Electron affinity and band gap of films with (001) faces that contain oxygen

For 9 films with (001) faces that contain oxygen, the electron affinity and band gap shown below come from calculations with revTPSS, run in VASP. The atoms sit where a prior relaxation with r2SCAN placed them.

| crystal | crystal structure | film | electron affinity (eV) | band gap (eV) |
|---|---|---|---|---|
| SnO2(001) | P4_2/mnm | 4.8 Å | 5.5 | 0.697 |
| GeO2(001) | rutile | 4.3 Å | 6.0 | 0.923 |
| SiGeO4(001) | P-42_1m | 16.8 Å | 5.0 | 1.269 |
| Ag4WO4(001) | I4/mmm | 4.8 Å | 3.7 | 1.420 |
| MgTi2O5(001) | Cmcm | 15.0 Å | 3.6 | 2.407 |
| NaIO4(001) | I4_1/a | 8.8 Å | 5.7 | 2.630 |
| Al2O3(001) | C2/m | 10.9 Å | 3.5 | 3.020 |
| CaMoO4(001) | I4_1/a | 11.3 Å | 3.9 | 3.468 |
| CsClO4(001) | F-43m | 16.2 Å | 1.1 | 5.972 |

Where the band gap is larger, the electron affinity is mostly smaller. Not every pair fits. With a band gap of 2.630 eV, NaIO4(001) is ahead of SiGeO4(001) at 1.269 eV, but its electron affinity of 5.7 eV is larger than the 5.0 eV of SiGeO4(001).

Likewise, the band gap of CaMoO4(001) is larger than that of MgTi2O5(001), 3.468 eV compared with 2.407 eV, and still its electron affinity is larger: 3.9 eV for CaMoO4(001), 3.6 eV for MgTi2O5(001). GeO2(001) tops the list for electron affinity with 6.0 eV, while CsClO4(001) comes last with 1.1 eV.